Results for crystals that contain germanium: calculated Debye temperature and Young's modulus

For each of 18 crystals that contain germanium, the Debye temperature and Young's modulus given in the table were obtained from SevenNet-0 calculations carried out with SevenNet.

```json
[
  {"crystal": "ZrGeSn2O8 (Cmm2)", "elastic Debye temperature (K)": 554.69, "Young's modulus (GPa)": 229.97},
  {"crystal": "SiGe2SnO8 (P-1)", "elastic Debye temperature (K)": 692.52, "Young's modulus (GPa)": 299.14},
  {"crystal": "HfGe (rock salt)", "elastic Debye temperature (K)": 219.22, "Young's modulus (GPa)": 89.33},
  {"crystal": "Ni4Si3Ge (P2_1/m)", "elastic Debye temperature (K)": 340.55, "Young's modulus (GPa)": 99.73},
  {"crystal": "Si2GeSnO8 (Pm)", "elastic Debye temperature (K)": 768.51, "Young's modulus (GPa)": 335.25},
  {"crystal": "Co5Ni3Si3Ge5 (Pm)", "elastic Debye temperature (K)": 351.60, "Young's modulus (GPa)": 122.89},
  {"crystal": "Mg2SiGeN4 (Pc)", "elastic Debye temperature (K)": 694.72, "Young's modulus (GPa)": 212.03},
  {"crystal": "ZrGeO4 (P4/nbm)", "elastic Debye temperature (K)": 525.40, "Young's modulus (GPa)": 190.83},
  {"crystal": "Ti4NiPt3Ge4 (P-43m)", "elastic Debye temperature (K)": 215.40, "Young's modulus (GPa)": 69.35},
  {"crystal": "Si4GeSnO12 (C2)", "elastic Debye temperature (K)": 406.93, "Young's modulus (GPa)": 66.66},
  {"crystal": "Hf2GeSnO8 (Pmmn)", "elastic Debye temperature (K)": 491.64, "Young's modulus (GPa)": 231.49},
  {"crystal": "Ti4Ni3PtGe4 (P-43m)", "elastic Debye temperature (K)": 274.74, "Young's modulus (GPa)": 87.08},
  {"crystal": "ZnGe2O5 (P-1)", "elastic Debye temperature (K)": 451.22, "Young's modulus (GPa)": 128.00},
  {"crystal": "WGe2 (I4/mmm)", "elastic Debye temperature (K)": 264.21, "Young's modulus (GPa)": 124.30},
  {"crystal": "Zr3WSi2Ge2 (Pm)", "elastic Debye temperature (K)": 278.65, "Young's modulus (GPa)": 100.62},
  {"crystal": "Si3Ge5Sn2 (Imm2)", "elastic Debye temperature (K)": 218.60, "Young's modulus (GPa)": 45.22},
  {"crystal": "Ti3Co3Si2Ge (P-6)", "elastic Debye temperature (K)": 405.39, "Young's modulus (GPa)": 139.49},
  {"crystal": "Rh2SiGe (Pmc2_1)", "elastic Debye temperature (K)": 301.49, "Young's modulus (GPa)": 115.29}
]
```

The Debye temperature ranges from 215.40 K for Ti4NiPt3Ge4 to 768.51 K for Si2GeSnO8. For most pairs of crystals in the table, the one with the higher Young's modulus also has the higher Debye temperature. An exception is WGe2. Its Young's modulus (124.30 GPa) is higher than that of Si4GeSnO12 (66.66 GPa), yet its Debye temperature, 264.21 K, is lower than the 406.93 K of Si4GeSnO12. Of the crystals in the table, 7 contain oxygen. Their Debye temperature averages 555.84 K, against 324.05 K for the others.

It should be kept in mind that such calculations do not show whether every one of these crystals can be synthesised. Some are known only on paper.